Listed below are 10 films that contain sulfur with their work function and density of states near the Fermi level, as computed with r2SCAN in VASP 6.6.1.

```
crystal         crystal structure    film  work function (eV)  DOS within 0.2 eV of the Fermi level (states/eV per atom)
Sc3S2(11-20)                 R-3m   3.6 Å                 3.1                                                       1.37
Sc6As2S(110)                 C2/m  14.1 Å                 3.4                                                       1.10
ThS(110)                rock salt  10.0 Å                 3.0                                                       0.88
NbS(11-20)                WC type   8.2 Å                 4.0                                                       0.78
Pd4S(001)                 P-42_1c   8.3 Å                 4.7                                                       0.61
ZnNiS4(010)                P2_1/c   5.7 Å                 5.1                                                       0.60
ZrS(10-10)              NiAs type  11.6 Å                 3.6                                                       0.47
CuAsS(001)                   Pnma  10.7 Å                 5.0                                                       0.43
NaCu4S4(11-20)              P-3m1   5.6 Å                 4.8                                                       0.32
Cd3SeS2(11-20)              P-3m1   5.8 Å                 5.0                                                       0.25
```

Of the crystals listed, Sc3S2(11-20) has the highest density of states near the Fermi level (1.37 states/eV per atom) and Cd3SeS2(11-20) the lowest (0.25 states/eV per atom). Where the density of states near the Fermi level is higher, the work function is mostly smaller. Although ZnNiS4(010) has a higher density of states near the Fermi level than NaCu4S4(11-20) (0.60 states/eV per atom and 0.32 states/eV per atom), its work function of 5.1 eV is larger than the 4.8 eV of NaCu4S4(11-20).